# Crystals that contain silicon: transverse speed of sound, bulk modulus and density

The 8 crystals that contain silicon in this table are compared by transverse speed of sound, bulk modulus and density. The calculations used PET-MAD-S 1.6 and were run in UPET. Unlike the calculated properties, the mean atomic mass requires nothing beyond the formula.

```json
[
  {"crystal": "NbWSiC (P3m1)", "transverse speed of sound (km/s)": 3.739, "bulk modulus (GPa)": 240.99, "mean atomic mass (u)": 79.21, "density (g/cm³)": 10.0},
  {"crystal": "HfMoSiN (R3m)", "transverse speed of sound (km/s)": 2.817, "bulk modulus (GPa)": 189.43, "mean atomic mass (u)": 79.13, "density (g/cm³)": 9.6},
  {"crystal": "Ti3VWSi3 (P6_322)", "transverse speed of sound (km/s)": 4.016, "bulk modulus (GPa)": 164.42, "mean atomic mass (u)": 57.83, "density (g/cm³)": 6.5},
  {"crystal": "ZrHf3Si2N2 (Pm)", "transverse speed of sound (km/s)": 2.962, "bulk modulus (GPa)": 146.86, "mean atomic mass (u)": 88.86, "density (g/cm³)": 9.9},
  {"crystal": "Ti2WSi6 (C2/m)", "transverse speed of sound (km/s)": 4.258, "bulk modulus (GPa)": 142.63, "mean atomic mass (u)": 49.79, "density (g/cm³)": 6.0},
  {"crystal": "Si6GeSn (Cm)", "transverse speed of sound (km/s)": 3.715, "bulk modulus (GPa)": 77.64, "mean atomic mass (u)": 44.98, "density (g/cm³)": 3.4},
  {"crystal": "Be2SiSnSb3As (P1)", "transverse speed of sound (km/s)": 2.737, "bulk modulus (GPa)": 59.17, "mean atomic mass (u)": 75.63, "density (g/cm³)": 5.1},
  {"crystal": "SiSn (zinc blende)", "transverse speed of sound (km/s)": 2.483, "bulk modulus (GPa)": 58.12, "mean atomic mass (u)": 73.40, "density (g/cm³)": 4.4}
]
```

- There is a general tendency for the bulk modulus to be higher where the density is higher.
- Compare ZrHf3Si2N2 (density 9.9 g/cm³, bulk modulus 146.86 GPa) with HfMoSiN (density 9.6 g/cm³, bulk modulus 189.43 GPa). The density is higher for ZrHf3Si2N2, but the bulk modulus is lower, contrary to the tendency.
- Of the crystals in the table, 3 contain tin. Their mean bulk modulus is 64.98 GPa, against 176.87 GPa for the remaining crystals.